## Results for crystals that contain palladium: density of states near the Fermi level, formation energy and density

Calculations with PBE in VASP 6.6.1 gave the density of states near the Fermi level, formation energy and density of 7 crystals that contain palladium. These values are collected in the table. The column of mean atomic mass is not output of the calculations. It is taken from the formula.

\begin{tabular}{lrrrr}
\hline
crystal & DOS within 0.2 eV of the Fermi level (states/eV per atom) & mean atomic mass (u) & formation energy (eV/atom) & density (g/cm³) \\
\hline
MgGa6Pd (P4/mmm) & 0.31 & 68.63 & -0.19 & 6.013 \\
NiPdSn2 (P-3m1) & 0.53 & 100.63 & -0.37 & 8.739 \\
AgAu4Pd (P-6m2) & 0.34 & 167.03 & 0.00 & 15.610 \\
LiGa6Pd (P4/mmm) & 0.31 & 66.46 & -0.24 & 5.845 \\
BaPd2As2 (C2/m) & 0.47 & 100.00 & -0.74 & 7.565 \\
Ti2TaPd3Ge3 (Amm2) & 0.52 & 90.43 & -0.57 & 9.424 \\
Cu3Pd3Sn2 (R3m) & 0.34 & 93.41 & -0.25 & 9.932 \\
\hline
\end{tabular}

The mean atomic mass tends to follow the density. It is mostly higher where the density is higher. Check Ti2TaPd3Ge3 and BaPd2As2 for yourself. Ti2TaPd3Ge3 has the higher density (9.424 g/cm³, against 7.565 g/cm³ for BaPd2As2), yet its mean atomic mass (90.43 u) is lower than that of BaPd2As2 (100.00 u).

Compared with Ti2TaPd3Ge3, BaPd2As2 has heavier atoms. It is nevertheless the less dense crystal. Its atoms are spread out more, at 21.95 Å³ per atom against 15.93 Å³. Density depends on mean atomic mass and volume per atom, and here the volume dominates. AgAu4Pd has the highest density in the table, at 15.610 g/cm³. LiGa6Pd has the lowest, at 5.845 g/cm³.